The formation energy and mean nearest-neighbour distance shown here for 8 crystals of four elements come from PBEsol calculations run in VASP. Unlike the other columns, the mean atomic mass is simply worked out from each formula.

| crystal | structure | mean atomic mass (u) | formation energy (eV/atom) | mean nearest-neighbour distance (Å) |
|---|---|---|---|---|
| Hf2TiV2N5 | Immm | 58 | −1.611 | 2.101 |
| TiTa2NbC4 | R3m | 69 | −0.747 | 2.198 |
| Cu2HgSbS4 | I-42m | 72 | −0.185 | 2.345 |
| In3Au3Sb2N2 | P4mm | 121 | 0.464 | 2.381 |
| CoPdTeO | R3m | 77 | −0.200 | 2.098 |
| Sc5Al2InN8 | I-4m2 | 32 | −1.392 | 1.995 |
| Al4Sb2PN | R3m | 50 | −0.142 | 2.307 |
| BaCaTi2O6 | Pm | 37 | −3.211 | 2.023 |

At 2.381 Å, the mean nearest-neighbour distance of In3Au3Sb2N2 is the largest mean nearest-neighbour distance here. The smallest mean nearest-neighbour distance is that of Sc5Al2InN8, at 1.995 Å. In most cases, the crystals with a larger mean nearest-neighbour distance also show a higher formation energy. Hf2TiV2N5 and CoPdTeO go against the trend. With 2.101 Å against 2.098 Å, Hf2TiV2N5 has the larger mean nearest-neighbour distance, yet its formation energy of −1.611 eV/atom is lower than the −0.200 eV/atom of CoPdTeO.